Formation energy, mean nearest-neighbour distance and minimum direct gap for a set of crystals of two elements

The table below lists the formation energy, mean nearest-neighbour distance and minimum direct gap of 8 crystals of two elements, as calculated with MS2 in GPAW 26.7.0.

```
crystal     structure  formation energy (eV/atom)  mean nearest-neighbour distance (Å)  minimum direct gap (eV)
Ca2C     antifluorite                      0.3521                                 2.72                     0.33
CuBr         P6_3/mmc                     -0.1398                                 2.38                     0.59
Mg2C     antifluorite                      0.2179                                 2.34                     1.80
BP               R-3m                     -0.4204                                 1.86                     2.90
BAs       zinc blende                     -0.1223                                 2.07                     3.92
HfO2         P4_2/nmc                     -3.4872                                 2.07                     4.89
BN          NiAs type                      0.5825                                 1.75                     5.70
BN        zinc blende                     -1.2967                                 1.56                     9.83
```

Of the crystals in the table, BN (zinc blende) has the largest minimum direct gap, at 9.83 eV, and Ca2C the smallest, at 0.33 eV. On the whole, crystals with a larger mean nearest-neighbour distance have a smaller minimum direct gap.

The tendency does not hold in every case. Compare HfO2 and BP: the former has the larger mean nearest-neighbour distance (2.07 Å against 1.86 Å), but its minimum direct gap is larger (4.89 eV against 2.90 eV). The 4 crystals that contain boron have a mean minimum direct gap of 5.59 eV, the others one of 1.90 eV.